Calculated substitution energy and density of states near the Fermi level of nickel-doped crystals

Below are the substitution energy and density of states near the Fermi level of 13 nickel-doped crystals. They come from r2SCAN calculations in VASP.

```
crystal    crystal structure                      defect  substitution energy (eV)  DOS within 0.4 eV of the Fermi level (states/eV per atom)
AlCo2Si2               P-3m1  Ni-doped, cell of 45 atoms                    -0.235                                                       0.29
TiTaSi4                 F222  Ni-doped, cell of 36 atoms                     0.656                                                       0.32
YGa5Co                P4/mmm  Ni-doped, cell of 28 atoms                    -0.157                                                       0.33
MnAl12                  Im-3  Ni-doped, cell of 26 atoms                    -0.260                                                       0.37
CoSi2               fluorite  Ni-doped, cell of 48 atoms                     1.319                                                       0.39
CoCuSn4               P4/mmm  Ni-doped, cell of 24 atoms                    -0.739                                                       0.41
TiN                rock salt  Ni-doped, cell of 32 atoms                     4.305                                                       0.42
Hf4Co7Ge6              Im-3m  Ni-doped, cell of 34 atoms                     0.046                                                       0.51
Fe2CoGe                F-43m  Ni-doped, cell of 32 atoms                    -0.212                                                       0.58
TiCoSi                 P-62m  Ni-doped, cell of 27 atoms                    -0.236                                                       0.63
MnGaCo2              Heusler  Ni-doped, cell of 32 atoms                    -0.600                                                       0.72
Ti                       hcp  Ni-doped, cell of 36 atoms                     0.104                                                       1.15
Cr3Rh                  Pm-3n  Ni-doped, cell of 32 atoms                    -0.054                                                       1.35
```

The density of states near the Fermi level does not follow the substitution energy in any clear way here. The density of states near the Fermi level ranges from 0.29 states/eV per atom for Ni-doped AlCo2Si2 to 1.35 states/eV per atom for Ni-doped Cr3Rh.

Neutral defects are assumed throughout. Energies refer to the pure elements as the source and sink of atoms.